**Static permittivity and density of crystals of space group Cmc2_1**

The table summarizes the static permittivity and density computed for 17 crystals of space group Cmc2_1, using the PBEsol method as implemented in VASP 6.6.1.

```
crystal	static relative permittivity	density (g/cm³)
K2S3	8	2.21
RbNaS3	7	2.52
Li2SiO3	6	2.53
RbKS3	7	2.66
Si2N2O	6	2.77
LiSi2N3	9	2.99
CsKS3	8	3.02
Mg2CdS3	7	3.06
NaSi2N3	8	3.16
B3P2N	9	3.18
CsRbS3	7	3.37
Mg3TeSe2	8	3.50
Zn2CdS3	9	4.49
Ge2N2O	8	4.54
ZnCd2S3	9	4.70
LiGe2N3	10	4.85
Cs2PbO3	16	6.51
```

A broad positive correlation between density and static permittivity is observed, with a higher density mostly going together with a higher static permittivity. This tendency is not followed by CsRbS3 and LiSi2N3. Although the density of CsRbS3 is higher (3.37 g/cm³ against 2.99 g/cm³), its static permittivity of 7 is lower than the 9 of LiSi2N3. With 6.51 g/cm³, the density of Cs2PbO3 is the highest in the set. The lowest density, 2.21 g/cm³, is calculated for K2S3.